Iodine-doped crystals: maximum atomic spin moment and change in volume per atom

The table holds calculated maximum atomic spin moment and change in volume per atom. It covers 7 iodine-doped crystals. The method is PBEsol, and the program is the unnamed code.

| crystal | crystal structure | defect | max. spin moment of an atom (μB) | change in volume (%) |
|---|---|---|---|---|
| NaCrS2 | R-3m | I-doped, cell of 28 atoms | 2.8 | 3.8 |
| Se3S | P3_121 | I-doped, cell of 36 atoms | 0.3 | 3.2 |
| NaCrSe2 | R-3m | I-doped, cell of 28 atoms | 3.0 | 2.6 |
| Rb2MnCl6 | Fm-3m | I-doped, cell of 36 atoms | 2.8 | 2.5 |
| CuBSe2 | I-42d | I-doped, cell of 32 atoms | 0.2 | 2.1 |
| MnTe | Cmcm | I-doped, cell of 32 atoms | 3.7 | 1.9 |
| Nb4VSe8 | P6_3/mmc | I-doped, cell of 26 atoms | 1.6 | 1.3 |

The maximum atomic spin moment ranges from 0.2 μB for I-doped CuBSe2 to 3.7 μB for I-doped MnTe. Sorting by maximum atomic spin moment gives no clear order in change in volume per atom.